**Crystals with the bcc structure and their calculated density of states near the Fermi level and Fermi velocity**

Listed below are the calculated density of states near the Fermi level and Fermi velocity of 10 crystals with the bcc structure. The calculations were done with PW91 in FLEUR MaX-R8.1. All structures were taken from an earlier relaxation with PBEsol.

| crystal | DOS within 0.2 eV of the Fermi level (states/eV per atom) | mean Fermi velocity (×10⁵ m/s) |
|---|---|---|
| Li | 0.5 | 8.40 |
| Sb | 0.6 | 14.46 |
| Mo | 0.6 | 7.96 |
| Cr | 0.7 | 5.46 |
| K | 0.7 | 8.36 |
| Fe | 0.9 | 4.23 |
| Sr | 1.1 | 2.88 |
| Ta | 1.3 | 6.13 |
| Co | 1.4 | 3.31 |
| Nb | 1.5 | 5.66 |

The Fermi velocity ranges from 2.88 ×10⁵ m/s for Sr to 14.46 ×10⁵ m/s for Sb. Looking down the table, one sees that the Fermi velocity mostly runs opposite to the density of states near the Fermi level: crystals with a higher density of states near the Fermi level usually have a lower Fermi velocity. The trend does not hold for Nb and Sr. Although Nb has the higher density of states near the Fermi level of the two (1.5 states/eV per atom against 1.1 states/eV per atom), its Fermi velocity is higher than that of Sr (5.66 ×10⁵ m/s against 2.88 ×10⁵ m/s).